The table lists 6 films with (100) faces with their mean nearest-neighbour distance, net spin moment per atom and surface energy. I calculated all values with PBEsol in VASP.

| crystal | crystal structure | film | mean nearest-neighbour distance (Å) | net moment per atom (μB) | surface energy (J/m²) |
|---|---|---|---|---|---|
| ZrCoNiSi2(100) | I-4m2 | 7.4 Å | 2.31 | 0.00 | 2.6 |
| NbCrO4(100) | I-4m2 | 5.8 Å | 1.89 | 0.46 | 1.1 |
| ErTaO4(100) | I-4m2 | 8.0 Å | 1.96 | 0.50 | 0.5 |
| FeBiI(100) | Pmn2_1 | 3.7 Å | 2.50 | 0.69 | 0.5 |
| Co2NiPt3(100) | C2/m | 19.6 Å | 2.57 | 0.89 | 2.1 |
| FeCo(100) | Cmmm | 6.9 Å | 2.36 | 2.26 | 2.9 |

I find no clear link between the surface energy and the net spin moment per atom for these crystals.